The table lists 18 crystals that contain silver with their formation energy and Fermi velocity, calculated with LDA in SIESTA 5.4.2.

| crystal | formation energy (eV/atom) | mean Fermi velocity (×10⁵ m/s) |
|---|---|---|
| CuAgRu (P3m1) | 0.3597 | 4.093 |
| AgMo3 (Cu3Au type) | 0.3679 | 6.435 |
| AgPd (Pmmn) | −0.0154 | 4.404 |
| NiAgPCl (R3m) | −0.2819 | 2.415 |
| AlCuAgPt (Pmmm) | −0.3899 | 7.277 |
| LiAg2Sn (Heusler) | −0.2634 | 12.503 |
| TiAg (P-3m1) | 0.0236 | 2.522 |
| NiCuAgSn (F-43m) | 0.0902 | 8.642 |
| AgAuO2 (R-3m) | −0.0772 | 3.097 |
| CuAgPdSn (F-43m) | −0.1452 | 10.684 |
| AgW3 (Cu3Au type) | 0.4822 | 6.558 |
| InNiAg (I4mm) | 0.0390 | 6.916 |
| TaCoAgRu (Pmmm) | 0.0413 | 2.617 |
| GaAgSeS (Amm2) | −0.3033 | 9.101 |
| ZrZnAg2 (Heusler) | −0.1742 | 5.963 |
| ScInAg2 (Heusler) | −0.3966 | 6.317 |
| AlNiAgPt (Pmmm) | −0.4293 | 3.993 |
| InAgSn (P3m1) | 0.0564 | 10.017 |

- Sorting the crystals by Fermi velocity gives no clear pattern in their formation energy.
- The 4 crystals that contain tin have a mean Fermi velocity of 10.461 ×10⁵ m/s, the others one of 5.122 ×10⁵ m/s.
- LiAg2Sn has the highest Fermi velocity in the table, 12.503 ×10⁵ m/s, and NiAgPCl the lowest, 2.415 ×10⁵ m/s.
- With Fermi velocities of 6.435 ×10⁵ m/s and 6.317 ×10⁵ m/s, AgMo3 and ScInAg2 are almost equal in this respect. Their formation energies, 0.3679 eV/atom and −0.3966 eV/atom, are not.